We calculated the degree of spin polarisation near the Fermi level and net spin moment per atom of 12 crystals that contain iron with r2SCAN in VASP 6.6.1. The results are collected in the table below. All structures had first been relaxed with PBE. The properties were then calculated with another method.

| crystal | degree of spin polarisation (%) | net moment per atom (μB) |
|---|---|---|
| CaNbFePbO6 (F-43m) | 53 | 0.19 |
| FeCoB2 (Pmc2_1) | 39 | 0.30 |
| FeMoSbP (Pm) | 5 | 0.44 |
| FeS (zinc blende) | 24 | 0.48 |
| FeMoBiP (Pm) | 11 | 0.52 |
| FeSbAsS (P4/nmm) | 2 | 0.63 |
| Fe2Pd3Pt2 (I4/mmm) | 53 | 1.11 |
| LuFeCoO4 (R3m) | 100 | 1.14 |
| Fe2Co2NiPd3 (P2/m) | 61 | 1.50 |
| Fe3CoNi2 (P4/mmm) | 62 | 1.93 |
| Fe6PtGe (P4/mmm) | 58 | 2.06 |
| Fe2Pd (Fmmm) | 67 | 2.09 |

In general, the degree of spin polarisation near the Fermi level is higher where the net spin moment per atom is larger, although there are exceptions. Compare FeSbAsS and CaNbFePbO6. FeSbAsS has the larger net spin moment per atom, 0.63 μB against 0.19 μB. Its degree of spin polarisation near the Fermi level, however, is lower: 2 % against 53 %.

Fe2Pd has the largest net spin moment per atom, 2.09 μB. CaNbFePbO6 has the smallest, 0.19 μB. The mean net spin moment per atom is 1.57 μB for the 3 crystals that contain palladium and 0.85 μB for the crystals that do not.